The table below lists the mean nearest-neighbour distance and density of 15 crystals that contain indium, which we calculate with MACE-MPA-0 in MACE. The column for mean atomic mass comes from the formula alone.

| crystal | structure | mean nearest-neighbour distance (Å) | mean atomic mass (u) | density (g/cm³) |
|---|---|---|---|---|
| In5Sn | R32 | 3.3696 | 115 | 7.0 |
| Al2In3BiAs4 | R3m | 2.6047 | 91 | 5.3 |
| InNi2 | P6_3/mmc | 2.5366 | 77 | 9.1 |
| InCo2Sb | P2_1 | 2.5640 | 89 | 9.3 |
| Ga5InP6 | Cm | 2.3975 | 54 | 4.1 |
| MgAlIn3CdO8 | R3m | 2.0484 | 45 | 5.8 |
| Lu2In3Co | P6_3/mmc | 2.9021 | 126 | 9.7 |
| InNiSn | I4/mmm | 2.7365 | 97 | 8.0 |
| Sc3GaIn2N6 | Cm | 2.0727 | 43 | 4.9 |
| Sc4InN5 | I4/m | 2.2142 | 36 | 5.2 |
| YSc3In4N8 | P3m1 | 2.1509 | 50 | 5.3 |
| InCd2PO2 | I4/mmm | 2.3330 | 67 | 6.3 |
| GaIn4Sb4N | Cm | 2.5196 | 103 | 5.8 |
| NaInSi2O6 | C2/c | 1.7579 | 29 | 4.0 |
| AlGa2In2As5 | R3m | 2.5180 | 77 | 4.9 |

As a rule, where the density is higher, the mean atomic mass is higher too. One departure is seen for InNi2, whose density of 9.1 g/cm³ is higher than the 5.8 g/cm³ of GaIn4Sb4N, while its mean atomic mass of 77 u is lower than the 103 u of GaIn4Sb4N. Although GaIn4Sb4N has the heavier atoms, it has the lower density. Its volume per atom of 29.6 Å³, against 14.1 Å³ for InNi2, more than makes up for the extra mass. The 4 crystals that contain gallium have a mean density of 4.9 g/cm³, the others one of 6.8 g/cm³. The density ranges from 4.0 g/cm³ for NaInSi2O6 to 9.7 g/cm³ for Lu2In3Co.